In this example, 9 crystals that contain nickel are compared. Their formation energy, maximum atomic spin moment and volume per atom were calculated with PBE, using VASP 6.6.1. The mean atomic mass is not calculated in the same way as the other columns. It is obtained from the formula alone.

<table>
<tr><th>crystal</th><th>structure</th><th>mean atomic mass (u)</th><th>formation energy (eV/atom)</th><th>max. spin moment of an atom (μB)</th><th>volume per atom (Å³)</th></tr>
<tr><td>Ba2Ni3P4</td><td>Ibam</td><td>63.8</td><td>-0.753</td><td>0.00</td><td>18.7</td></tr>
<tr><td>FeNi2W3B</td><td>Fd-3m</td><td>105.1</td><td>-0.036</td><td>1.59</td><td>12.5</td></tr>
<tr><td>FeNiB2</td><td>Amm2</td><td>34.0</td><td>-0.326</td><td>1.19</td><td>8.0</td></tr>
<tr><td>FeCo2Ni</td><td>P4mm</td><td>58.1</td><td>-0.009</td><td>2.63</td><td>11.1</td></tr>
<tr><td>Ni3Pt</td><td>P-6m2</td><td>92.8</td><td>0.054</td><td>0.74</td><td>12.5</td></tr>
<tr><td>Y6Ni12Au4Pt</td><td>Im-3m</td><td>96.6</td><td>-0.488</td><td>0.00</td><td>16.6</td></tr>
<tr><td>GaFeNi3Ge3</td><td>Pmc2_1</td><td>64.9</td><td>-0.259</td><td>1.20</td><td>13.7</td></tr>
<tr><td>La5In2Ni2Ag2</td><td>Pbam</td><td>114.3</td><td>-0.391</td><td>0.00</td><td>26.0</td></tr>
<tr><td>Ni5SiAs3</td><td>C2/c</td><td>60.7</td><td>-0.139</td><td>0.00</td><td>13.7</td></tr>
</table>

It can be seen that volume per atom and maximum atomic spin moment mostly run in opposite directions: the crystals with a larger volume per atom usually have a smaller maximum atomic spin moment. An exception to this tendency is formed by FeNi2W3B and FeNiB2. The volume per atom of FeNi2W3B is larger (12.5 Å³ against 8.0 Å³), yet its maximum atomic spin moment (1.59 μB) is larger than that of FeNiB2 (1.19 μB). For the 4 crystals that contain iron, the maximum atomic spin moment averages 1.65 μB. The remaining crystals average 0.15 μB.